## Shear modulus and density across crystals of three elements

I ran LDA calculations in SIESTA on 7 crystals of three elements, and the table below collects their shear modulus and density.

| crystal | structure | shear modulus (GPa) | density (g/cm³) |
|---|---|---|---|
| HfSiO4 | Cmmm | 141.7 | 7.574 |
| VCoSi | half-Heusler | 113.5 | 6.068 |
| InAlN2 | P3m1 | 76.1 | 5.560 |
| Ga4SbP3 | Amm2 | 46.3 | 4.699 |
| ZnGeSe | P3m1 | 36.0 | 6.295 |
| CsCdCl3 | cubic perovskite | 18.8 | 4.307 |
| NaLiBr2 | P4/mmm | 17.2 | 3.578 |

- Where the shear modulus is higher, the density is usually higher too.
- I note an exception in InAlN2 and ZnGeSe. The shear modulus is 76.1 GPa for InAlN2 and 36.0 GPa for ZnGeSe, and the density is 5.560 g/cm³ and 6.295 g/cm³, so the density of InAlN2 is lower.
- The density is highest for HfSiO4 and lowest for NaLiBr2, at 7.574 g/cm³ and 3.578 g/cm³ respectively.